Survey of density, mean nearest-neighbour distance and band gap across crystals of space group Imma that contain oxygen

The table below gives the density, mean nearest-neighbour distance and band gap of 17 crystals of space group Imma that contain oxygen, calculated with PBE in Quantum ESPRESSO. Of the quantities tabulated, only the mean atomic mass is obtained from the formula rather than calculated. It is usual for PBE to give band gaps below the measured values.

| crystal | mean atomic mass (u) | density (g/cm³) | mean nearest-neighbour distance (Å) | band gap (eV) |
|---|---|---|---|---|
| In2SiGeO7 | 40 | 6.4 | 1.91 | 1.40 |
| TiMnZnO4 | 33 | 4.8 | 2.01 | 0.00 |
| Zn2SnO4 | 45 | 6.1 | 2.05 | 0.87 |
| Sn2BiSbO7 | 62 | 7.4 | 2.15 | 2.04 |
| LaYZr2O7 | 47 | 5.6 | 2.15 | 3.44 |
| PdPbO2 | 86 | 9.1 | 2.14 | 0.00 |
| SnPbO2 | 89 | 7.1 | 2.27 | 0.97 |
| BaYO3 | 55 | 5.3 | 2.34 | 0.00 |
| VCrO4 | 28 | 4.1 | 1.77 | 0.55 |
| VO2 | 28 | 2.9 | 1.80 | 0.00 |
| ScZnGaO4 | 35 | 5.0 | 2.03 | 2.59 |
| LaGaO3 | 51 | 7.0 | 2.08 | 3.21 |
| LaCoO3 | 49 | 7.1 | 2.04 | 0.00 |
| La2HfTiO7 | 56 | 6.8 | 2.10 | 3.07 |
| Li2NbMnO4 | 28 | 4.6 | 2.08 | 0.00 |
| YAlO3 | 33 | 5.2 | 1.98 | 4.42 |
| Zr2CO | 53 | 6.9 | 2.29 | 0.00 |

The density ranges from 2.9 g/cm³ for VO2 up to 9.1 g/cm³ for PdPbO2. The mean atomic mass and the density broadly rise together: entries whose mean atomic mass is higher mostly have a density that is higher too.

La2HfTiO7 and LaCoO3 illustrate an exception: the mean atomic mass of La2HfTiO7 (56 u) is higher than that of LaCoO3 (49 u), but the density of La2HfTiO7 (6.8 g/cm³) is lower than that of LaCoO3 (7.1 g/cm³). The less dense crystal is La2HfTiO7, even though its atoms are heavier than those of LaCoO3. This is because they take up more space (13.775 Å³ per atom, compared with 11.434 Å³).